Calculated degrees of spin polarisation near the Fermi level for crystals of three elements

This table contains calculated values of the degrees of spin polarisation near the Fermi level for 10 crystals of three elements. The calculations were made with PBE in CP2K. The mean atomic mass is not a calculated result but follows from the formula.

| crystal | structure | degree of spin polarisation (%) | mean atomic mass (u) |
|---|---|---|---|
| LaCo2As2 | I4/mmm | 0.7 | 81.32 |
| MnGaPt2 | Heusler | 16.2 | 128.71 |
| MnAlPt2 | Heusler | 16.8 | 118.02 |
| SrCo2As2 | I4/mmm | 22.6 | 71.07 |
| ZrNbFe4 | F-43m | 24.4 | 67.92 |
| MnAgP | P-62m | 30.0 | 64.59 |
| Fe3RuN | C2 | 30.7 | 56.52 |
| SrRuO3 | I4/mcm | 35.3 | 47.34 |
| VBrN | Cmmm | 65.4 | 48.28 |
| AlFe2W | Heusler | 91.1 | 80.63 |

Where the mean atomic mass is higher, the degree of spin polarisation near the Fermi level is usually lower. AlFe2W does not follow this tendency. Compared with MnAgP, it has the higher mean atomic mass (80.63 u against 64.59 u), but the higher degree of spin polarisation near the Fermi level (91.1 % against 30.0 %).

AlFe2W has the highest degree of spin polarisation near the Fermi level of the table, 91.1 %, and LaCo2As2 the lowest, 0.7 %. A similar mean atomic mass does not imply a similar degree of spin polarisation near the Fermi level: LaCo2As2 and AlFe2W have 81.32 u and 80.63 u but 0.7 % and 91.1 %.